The calculations cover 12 crystals of space group Cm that contain nitrogen. They were run with PET-MAD-S 1.6 in UPET. The table collects the resulting shear modulus, volume per atom and transverse speed of sound.

| crystal | shear modulus (GPa) | volume per atom (Å³) | transverse speed of sound (km/s) |
|---|---|---|---|
| B8PN7 | 318.0 | 6.5 | 9.6 |
| TaNb4N5 | 203.6 | 10.9 | 4.6 |
| Zr3HfTiN5 | 134.2 | 11.6 | 4.1 |
| WMoP3N | 118.1 | 13.5 | 3.9 |
| TiRuCN | 105.5 | 10.0 | 3.8 |
| Al2GaIn2N5 | 93.5 | 12.5 | 4.1 |
| Al3Ga2InPN5 | 86.2 | 12.9 | 4.3 |
| ScAl3In4N8 | 72.8 | 13.3 | 3.7 |
| AlGa3P2N2 | 61.3 | 15.5 | 3.8 |
| Y3ScGaInN6 | 52.5 | 13.0 | 2.9 |
| AlGa3Sb2N2 | 39.1 | 18.3 | 2.6 |
| In3SbAsN | 25.8 | 25.2 | 2.1 |

The shear modulus and the transverse speed of sound tend to go together. A higher shear modulus mostly comes with a higher transverse speed of sound. WMoP3N and Al3Ga2InPN5 do not fit the tendency. WMoP3N has a higher shear modulus (118.1 GPa, against 86.2 GPa for Al3Ga2InPN5). Its transverse speed of sound is lower all the same (3.9 km/s, against 4.3 km/s).